### Point defects in crystals that contain tellurium: calculated density of states near the Fermi level, distance to the site's neighbours and change in volume per atom

We calculated the density of states near the Fermi level, distance to the site's neighbours and change in volume per atom of 8 point defects in crystals that contain tellurium with r2SCAN+rVV10 in VASP 6.6.1. The table gives the values.

| crystal | crystal structure | defect | DOS within 0.4 eV of the Fermi level (states/eV per atom) | mean distance to neighbours (Å) | change in volume (%) |
|---|---|---|---|---|---|
| GaGe2BiTe5 | P3m1 | 20% Br | 0.3 | 3.2784 | 2.179 |
| IrTe2 | CdI2 type | Bi-doped, cell of 27 atoms | 0.4 | 2.9963 | 3.201 |
| AlAgSb2Te5 | P3m1 | Ge-doped, cell of 36 atoms | 0.2 | 2.9555 | 0.584 |
| Cd2TeSe | P4/nmm | 25% Ga | 0.1 | 2.9458 | −2.145 |
| Ti4Te3Se3S2 | P3m1 | 6.25% Sb | 0.5 | 2.7362 | 1.325 |
| ScGe2BiTe5 | R3m | 25% Al | 0.3 | 2.7338 | −1.332 |
| TiMoTe4 | P-6m2 | 25% Sb, +1.5% biaxial strain in the (0001) plane | 0.7 | 2.7319 | −2.496 |
| NiTeSe | P3m1 | Co-doped, cell of 27 atoms | 0.4 | 2.4465 | 0.069 |

The distance to the site's neighbours ranged from 2.4465 Å for Co-doped NiTeSe to 3.2784 Å for GaGe2BiTe5 with 20% Br, so these two crystals had the smallest and the largest distance to the site's neighbours in the set. Crystals with a larger distance to the site's neighbours mostly had a larger change in volume per atom as well. Against this tendency, Cd2TeSe with 25% Ga had a larger distance to the site's neighbours than Co-doped NiTeSe (2.9458 Å against 2.4465 Å) but a change in volume per atom that was smaller (−2.145 % against 0.069 %). A nearly equal distance to the site's neighbours did not mean a similar change in volume per atom: Ti4Te3Se3S2 with 6.25% Sb (2.7362 Å) and TiMoTe4 with 25% Sb (2.7319 Å) gave a change in volume per atom of 1.325 % and −2.496 %, respectively.